**Calculated transverse speed of sound and lattice parameter a of crystals of the Cu3Au type that contain indium**

This table gives calculated transverse speed of sound and lattice parameter a for 9 crystals of the Cu3Au type that contain indium. The calculations used MACE-MPA-0 and were run in MACE 0.3.16.

| crystal | transverse speed of sound (km/s) | a (Å) |
|---|---|---|
| YIn3 | 2.110 | 4.649 |
| LaIn3 | 2.053 | 4.793 |
| MgIn3 | 1.222 | 4.650 |
| ScIn3 | 1.910 | 4.536 |
| CaIn3 | 1.731 | 4.730 |
| InPt3 | 1.844 | 4.056 |
| Al3In | 1.859 | 4.224 |
| LuIn3 | 1.801 | 4.598 |
| La3In | 1.820 | 5.076 |

In this set, the lattice parameter a and the transverse speed of sound seem to vary independently of each other. Compare YIn3 and MgIn3. Their lattice parameter a is nearly equal, 4.649 Å and 4.650 Å, while their transverse speed of sound clearly differs, 2.110 km/s and 1.222 km/s.